**Band gap and formation energy of crystals of space group I-4**

We calculate the band gap and formation energy of 19 crystals of space group I-4 with PBEsol, running GPAW 26.7.0, and collect the results in this table. The mean atomic mass does not come from the calculations. It follows directly from the formula.

| crystal | mean atomic mass (u) | band gap (eV) | formation energy (eV/atom) |
|---|---|---|---|
| Hg5Te4Se | 159 | 0.000 | -0.1817 |
| SrCaHfTiO6 | 45 | 2.912 | -3.2920 |
| Zr2HfSnS8 | 61 | 0.837 | -1.1941 |
| NaLiGa2Te4 | 85 | 1.631 | -0.5444 |
| BaSrHfSnO6 | 62 | 4.039 | -2.8685 |
| ZrHf2TiS8 | 63 | 0.628 | -1.3289 |
| CaMgW2Se8 | 89 | 0.000 | -0.4531 |
| TiGeO4 | 31 | 3.948 | -2.2950 |
| GaInNiTe4 | 108 | 0.000 | -0.1726 |
| AlInAg2Te4 | 108 | 0.579 | -0.2594 |
| MgCu4O5 | 36 | 0.000 | -0.8243 |
| CdAg2SiTe4 | 108 | 0.525 | -0.1233 |
| Ga2CdS4 | 54 | 2.104 | -0.7038 |
| CdGePbS4 | 74 | 1.942 | -0.4281 |
| HfSnSe4 | 102 | 0.862 | -0.5663 |
| Mg2SiSnN4 | 31 | 2.107 | -0.8097 |
| NaLiIn2Se4 | 72 | 1.532 | -0.7941 |
| ZrCuAgHgS4 | 74 | 0.605 | -0.6276 |
| Si4Ge5Sn | 59 | 0.490 | 0.0352 |

Crystals with a higher formation energy mostly have a smaller band gap. CdGePbS4 and MgCu4O5 run against this tendency: CdGePbS4 has the higher formation energy (-0.4281 eV/atom against -0.8243 eV/atom), yet its band gap is larger (1.942 eV against 0.000 eV). The formation energy hardly separates MgCu4O5 (-0.8243 eV/atom) from Mg2SiSnN4 (-0.8097 eV/atom), yet their band gaps differ clearly, at 0.000 eV and 2.107 eV.

Band gaps calculated with PBEsol usually come out smaller than measured ones. These results describe crystals that may or may not be made in practice, and some of them exist only on paper.